**Table of calculated Young's modulus, volume per atom and maximum zone-centre phonon frequency without LO shift: crystals of space group C2/m that contain aluminium**

The table below lists the Young's modulus, volume per atom and maximum zone-centre phonon frequency without LO shift of 11 crystals of space group C2/m that contain aluminium. All values were calculated with PET-OMat-S in UPET 0.3.1.

| crystal | Young's modulus (GPa) | volume per atom (Å³) | max. phonon at Γ, no LO shift (cm⁻¹) |
|---|---|---|---|
| Sc5Al2N7 | 351.1 | 10.7 | 684.8 |
| Sc5Al3N8 | 342.9 | 10.4 | 696.4 |
| ScAlGa6N8 | 325.7 | 9.9 | 635.4 |
| YSc2AlN4 | 297.6 | 11.7 | 651.4 |
| La2AlFeO6 | 201.1 | 11.8 | 642.0 |
| AlCuAg | 100.8 | 15.1 | 320.4 |
| Al2NiAg | 94.2 | 14.6 | 319.3 |
| Al8Si3C3 | 87.7 | 15.8 | 714.7 |
| Al8Ge3C3 | 83.8 | 16.3 | 714.7 |
| KLaAl8 | 69.3 | 22.2 | 365.0 |
| Al8Sn3C3 | 62.1 | 18.0 | 719.2 |

The Young's modulus does not follow the maximum zone-centre phonon frequency without LO shift in any clear way across this set. ScAlGa6N8 and La2AlFeO6 have nearly the same maximum zone-centre phonon frequency without LO shift (635.4 cm⁻¹ and 642.0 cm⁻¹), yet their values of Young's modulus differ clearly: 325.7 GPa and 201.1 GPa.